## Films that contain tungsten: mean nearest-neighbour distance and surface energy

This table covers 12 films that contain tungsten. Its columns give the mean nearest-neighbour distance and surface energy, computed with SevenNet-l3i5 using SevenNet 0.13.0.

| crystal | crystal structure | film | mean nearest-neighbour distance (Å) | surface energy (J/m²) |
|---|---|---|---|---|
| TiW(100) | Cmmm | 9.4 Å | 2.658 | 2.7 |
| WSiC2(11-20) | P6_3mc | 7.7 Å | 1.899 | 2.6 |
| AgW2(11-20) | CdI2 type | 9.3 Å | 2.698 | 2.9 |
| W2Mo5(110) | C2/m | 13.0 Å | 2.647 | 3.2 |
| NbW(010) | Cmme | 6.9 Å | 2.714 | 2.8 |
| RuWO4(010) | Cmmm | 10.3 Å | 1.978 | 0.8 |
| Sr2MgWO6(100) | I4/m | 8.3 Å | 2.015 | 1.2 |
| TaWSi4(010) | Cmmm | 12.0 Å | 2.670 | 1.5 |
| WMoN2(100) | Imm2 | 5.7 Å | 2.074 | 1.7 |
| W3Mo(010) | Immm | 6.7 Å | 2.681 | 2.9 |
| VWSi4(110) | C2/m | 5.9 Å | 2.493 | 1.8 |
| IrWO5(110) | Amm2 | 6.8 Å | 1.827 | 1.0 |

In the table, W2Mo5(110) has the highest surface energy. That value is 3.2 J/m². At the other end sits RuWO4(010), with 0.8 J/m². Put the surface energy next to the mean nearest-neighbour distance. Where the surface energy is higher, the mean nearest-neighbour distance is mostly larger as well. Compare WSiC2(11-20) with TaWSi4(010). The surface energy is 2.6 J/m² for WSiC2(11-20) and 1.5 J/m² for TaWSi4(010). The mean nearest-neighbour distance is 1.899 Å for WSiC2(11-20) and 2.670 Å for TaWSi4(010). So here the trend breaks, since the mean nearest-neighbour distance of WSiC2(11-20) is smaller. W2Mo5(110) and NbW(010) are another case. Compare the surface energy first: 3.2 J/m² for W2Mo5(110) and 2.8 J/m² for NbW(010). So W2Mo5(110) has the higher surface energy. Now the mean nearest-neighbour distance: 2.647 Å for W2Mo5(110) and 2.714 Å for NbW(010). So the mean nearest-neighbour distance of W2Mo5(110) is smaller, which goes against the tendency. Group the crystals. The 3 that contain oxygen have a mean surface energy of 1.0 J/m². The remaining ones have a mean of 2.5 J/m².